### Formation energy, density and mean nearest-neighbour distance for a set of crystals of space group F-43m that contain cobalt

Using SevenNet with SevenNet-l3i5, we calculated the formation energy, density and mean nearest-neighbour distance of 9 crystals of space group F-43m that contain cobalt. The results are tabulated here.

| crystal | formation energy (eV/atom) | density (g/cm³) | mean nearest-neighbour distance (Å) |
|---|---|---|---|
| LiAlCo4Se8 | -0.4448 | 5.676 | 2.4067 |
| MnCoNiSi | -0.4033 | 7.396 | 2.4458 |
| NbMnAlCo | -0.3548 | 7.275 | 2.5877 |
| VFeCoGe | -0.2646 | 8.288 | 2.4938 |
| TiCo4Mo | -0.2287 | 8.585 | 2.4850 |
| TaCo4Mo | -0.1921 | 11.450 | 2.4887 |
| ZrCo4Mo | -0.1632 | 9.059 | 2.5216 |
| MnCoNiSn | -0.1483 | 8.843 | 2.6092 |
| CoNi2Mo | 0.0266 | 9.416 | 2.4983 |

- Where the formation energy is higher, the density is usually higher too.
- An exception is MnCoNiSn, whose formation energy of -0.1483 eV/atom exceeds that of TaCo4Mo (-0.1921 eV/atom), yet whose density (8.843 g/cm³) is lower than that of TaCo4Mo (11.450 g/cm³).
- The 4 crystals that contain molybdenum have a mean formation energy of -0.1394 eV/atom, the others -0.3232 eV/atom.
- With 0.0266 eV/atom, the formation energy of CoNi2Mo is the highest in the set. At the other end, LiAlCo4Se8 has -0.4448 eV/atom.